# Table of formation energy, volume per atom, minimum direct gap and density for crystals of space group Imm2

Below are the formation energy, volume per atom, minimum direct gap and density of 9 crystals of space group Imm2. The calculations used PBEsol as implemented in GPAW.

| crystal | formation energy (eV/atom) | volume per atom (Å³) | minimum direct gap (eV) | density (g/cm³) |
|---|---|---|---|---|
| BaSn2PbO6 | −1.88 | 13.762 | 1.84 | 8.2 |
| Zn2HgS3 | −0.62 | 21.091 | 0.94 | 5.6 |
| Cd3Se2S | −0.59 | 26.815 | 0.61 | 5.4 |
| AlIn2As3 | −0.28 | 26.179 | 0.32 | 5.1 |
| SrCaZr2O6 | −3.38 | 13.278 | 3.72 | 5.1 |
| Mg2CdWSe6 | −0.41 | 29.777 | 0.28 | 4.6 |
| Si3Ge7 | 0.02 | 22.028 | 0.75 | 4.5 |
| Al5As3P2 | −0.49 | 21.945 | 1.32 | 3.2 |
| CsLiGe2 | 0.16 | 41.348 | 0.52 | 2.9 |

The formation energy and the density tend to move in opposite directions: a higher formation energy usually comes with a lower density. Zn2HgS3 and SrCaZr2O6 run counter to this tendency. The formation energy of Zn2HgS3 (−0.62 eV/atom) exceeds that of SrCaZr2O6 (−3.38 eV/atom), whereas the density of Zn2HgS3 (5.6 g/cm³) is higher than that of SrCaZr2O6 (5.1 g/cm³). BaSn2PbO6 has the highest density in the table, 8.2 g/cm³, and CsLiGe2 has the lowest density, 2.9 g/cm³.